**Outward shift of the neighbours, defect formation energy and maximum shift of a host atom computed for point defects in crystals that contain arsenic**

For 9 point defects in crystals that contain arsenic, the outward shift of the neighbours, defect formation energy and maximum shift of a host atom given below were obtained from SevenNet-l3i5+D3(BJ) calculations performed with SevenNet 0.13.0.

| crystal | crystal structure | defect | mean outward shift of neighbours (Å) | defect formation energy (eV) | max. shift of a host atom (Å) |
|---|---|---|---|---|---|
| Ga3SbAs2 | Imm2 | Sb-on-As antisite, cell of 30 atoms | 0.13 | 0.528 | 0.13 |
| SbAsTe2S | – | S vacancy, sheet, cell of 34 atoms | 0.07 | 0.691 | 0.16 |
| Al4GaSb2As3 | R3m | As-on-Al antisite (site 2 of 4), cell of 30 atoms | 0.05 | 1.421 | 0.06 |
| GaAs | zinc blende | Ga vacancy, cell of 31 atoms | -0.31 | 2.119 | 0.31 |
| Al3As2P | Imm2 | Al vacancy (next to 3 As and 1 P), cell of 53 atoms | -0.26 | 2.406 | 0.28 |
| Al3SbAs2 | P3m1 | As vacancy (site 4 of 4), cell of 35 atoms | -0.49 | 2.897 | 1.43 |
| GaAlAs2 | R3m | As vacancy (next to 3 Al and 1 Ga), cell of 27 atoms | -0.44 | 3.312 | 0.62 |
| B5SbAs4 | R3m | As vacancy (site 2 of 4), cell of 29 atoms | 0.04 | 3.845 | 0.07 |
| Al2AsPO8 | P222 | As-on-Al antisite (site 2 of 2), cell of 24 atoms | 0.21 | 6.008 | 0.24 |

In general, a larger maximum shift of a host atom is accompanied by a smaller outward shift of the neighbours. An exception is the As-on-Al antisite in Al2AsPO8: its maximum shift of a host atom (0.24 Å) is larger than that of the As-on-Al antisite in Al4GaSb2As3 (0.06 Å), yet its outward shift of the neighbours (0.21 Å) is larger than that of the As-on-Al antisite in Al4GaSb2As3 (0.05 Å). The maximum shift of a host atom ranges from 0.06 Å for the As-on-Al antisite in Al4GaSb2As3 to 1.43 Å for the As vacancy in Al3SbAs2. The energies of the neutral defects studied here correspond to the exchange of atoms with the pure elements.